The 13 crystals of two elements in the table were treated with PBE+D3(BJ) in PySCF, and their minimum direct gaps are given as calculated. All structures were first relaxed with PBEsol and then used for these calculations. The mean atomic mass is not a calculated result but follows directly from the chemical formula.

\begin{tabular}{lrrr}
\hline
crystal & structure & mean atomic mass (u) & minimum direct gap (eV) \\
\hline
CdTe & zinc blende & 120.00 & 0.84 \\
CdS & zinc blende & 72.23 & 1.13 \\
GaN & wurtzite & 41.87 & 1.93 \\
BaS & NiAs type & 84.70 & 2.27 \\
BaS & P6\_3/mmc & 84.70 & 2.72 \\
BSb & zinc blende & 66.28 & 3.04 \\
SiC & P3m1 & 20.05 & 3.17 \\
AgCl & rock salt & 71.66 & 3.19 \\
CsBr & CsCl type & 106.41 & 4.73 \\
NaCl & rock salt & 29.22 & 5.17 \\
KCl & rock salt & 37.27 & 5.23 \\
BN & zinc blende & 12.41 & 8.83 \\
LiF & rock salt & 12.97 & 9.22 \\
\hline
\end{tabular}

- Crystals with a larger minimum direct gap tend to have a lower mean atomic mass.
- CsBr is an exception: its minimum direct gap is larger than that of GaN (4.73 eV against 1.93 eV), yet its mean atomic mass is higher (106.41 u against 41.87 u).
- At the top of the minimum direct gap scale stands LiF with 9.22 eV, at the bottom CdTe with 0.84 eV.